## Mean nearest-neighbour distance and maximum atomic spin moment of films with (11-20) faces

The table below lists the mean nearest-neighbour distance and maximum atomic spin moment of 11 films with (11-20) faces, calculated with PBEsol in GPAW.

| crystal | crystal structure | film | mean nearest-neighbour distance (Å) | max. spin moment of an atom (μB) |
|---|---|---|---|---|
| TiCrSe2(11-20) | P-3m1 | 5.4 Å | 2.48 | 3.34 |
| NiCu(11-20) | R-3m | 6.2 Å | 2.39 | 0.50 |
| Mn2Co2SiGe(11-20) | P-6m2 | 6.0 Å | 2.37 | 2.65 |
| FeNi(11-20) | WC type | 7.4 Å | 2.42 | 2.87 |
| TiV2N3(11-20) | – | 8 Å, Ti at the surface | 2.00 | 0.36 |
| CoCu2(11-20) | CdI2 type | 6.2 Å | 2.40 | 1.77 |
| Fe2TeSe(11-20) | P-6m2 | 5.8 Å | 2.38 | 1.62 |
| CoPd(11-20) | WC type | 4.0 Å | 2.39 | 2.04 |
| CoCu(11-20) | WC type | 7.4 Å | 2.36 | 1.81 |
| VSe(11-20) | – | 7 Å, Se at the surface | 2.47 | 1.85 |
| MnHgTe2(11-20) | R3m | 6.8 Å | 2.68 | 4.13 |

The largest maximum atomic spin moment in the table belongs to MnHgTe2(11-20), with 4.13 μB. The smallest belongs to TiV2N3(11-20), with 0.36 μB. In general, the larger the maximum atomic spin moment, the larger the mean nearest-neighbour distance, although the trend is not strict. Compare Mn2Co2SiGe(11-20) and CoCu2(11-20): the maximum atomic spin moment is 2.65 μB for Mn2Co2SiGe(11-20) and 1.77 μB for CoCu2(11-20), so Mn2Co2SiGe(11-20) has the larger maximum atomic spin moment. Its mean nearest-neighbour distance, however, is smaller: 2.37 Å against 2.40 Å. Of the crystals in the table, 3 contain copper. Their mean maximum atomic spin moment is 1.36 μB, against 2.36 μB for the others.